Distance to the site's neighbours, change in volume per atom and substitution energy for carbon-doped crystals

Calculated values of distance to the site's neighbours, change in volume per atom and substitution energy for 7 carbon-doped crystals follow. Method: r2SCAN. Program: VASP 6.6.1.

```
crystal    crystal structure                     defect  mean distance to neighbours (Å)  change in volume (%)  substitution energy (eV)
B2PN                     R3m  C-doped, cell of 28 atoms                             1.63                  -5.0                    -0.785
Ga4InN5                  I-4  C-doped, cell of 30 atoms                             1.99                   0.8                     3.574
BN               zinc blende  C-doped, cell of 54 atoms                             1.58                   0.6                     4.716
LiRhB2                 P-6m2  C-doped, cell of 24 atoms                             1.49                  -0.3                     0.764
Sn3N4                   P31c  C-doped, cell of 28 atoms                             2.11                   0.7                     2.708
ScAl5N6                 C2/m  C-doped, cell of 36 atoms                             2.09                   0.9                     4.578
AlGa5P3N3               P3m1  C-doped, cell of 48 atoms                             2.02                  -0.3                     1.335
```

Where the change in volume per atom is larger, the substitution energy is usually higher too. C-doped Ga4InN5 has a larger change in volume per atom than C-doped BN (0.8 % against 0.6 %). Its substitution energy is nevertheless lower: 3.574 eV against 4.716 eV. For C-doped ScAl5N6 the change in volume per atom is 0.9 %, the largest change in volume per atom listed. For C-doped B2PN it is -5.0 %, the smallest change in volume per atom listed. Of the listed crystals, 3 contain boron. Their mean change in volume per atom is -1.6 %, against 0.5 % for the remainder. Neutral defects only. The reference for exchanged atoms is the pure elements.